How crystals that contain fluorine compare: formation energy and band gap

GPAW was used to compute the formation energy and band gap of 12 crystals that contain fluorine with r2SCAN. The table collects the results.

```json
[
  {"crystal": "RbAlF4 (Pmmn)", "formation energy (eV/atom)": -3.6234, "band gap (eV)": 8.3},
  {"crystal": "CsRbZrF6 (P-3m1)", "formation energy (eV/atom)": -3.6898, "band gap (eV)": 7.6},
  {"crystal": "K2AlF5 (P4/mmm)", "formation energy (eV/atom)": -3.4985, "band gap (eV)": 7.4},
  {"crystal": "K3Mg2CdF9 (P-3m1)", "formation energy (eV/atom)": -3.2663, "band gap (eV)": 6.3},
  {"crystal": "LuOF (R-3m)", "formation energy (eV/atom)": -4.1256, "band gap (eV)": 5.7},
  {"crystal": "Rb2KAsClF5 (I4mm)", "formation energy (eV/atom)": -2.5300, "band gap (eV)": 4.8},
  {"crystal": "Cs4Ni3HgF12 (R-3m)", "formation energy (eV/atom)": -2.4967, "band gap (eV)": 2.1},
  {"crystal": "CuF (wurtzite)", "formation energy (eV/atom)": -1.0648, "band gap (eV)": 0.3},
  {"crystal": "ScHgF4 (R-3m)", "formation energy (eV/atom)": -3.0860, "band gap (eV)": 0.0},
  {"crystal": "CaFePF (P4/nmm)", "formation energy (eV/atom)": -2.0186, "band gap (eV)": 0.0},
  {"crystal": "K2AgF4 (I4/mmm)", "formation energy (eV/atom)": -2.2592, "band gap (eV)": 0.0},
  {"crystal": "CsKAg2F6 (I422)", "formation energy (eV/atom)": -2.0426, "band gap (eV)": 0.0}
]
```

Crystals with a larger band gap mostly have a lower formation energy. The rule is not strict, though. The tendency does not hold for CuF and ScHgF4. With 0.3 eV against 0.0 eV, CuF has the larger band gap, but with -1.0648 eV/atom against -3.0860 eV/atom, its formation energy is higher. At the top for formation energy stands CuF, with -1.0648 eV/atom. At the bottom stands LuOF, with -4.1256 eV/atom.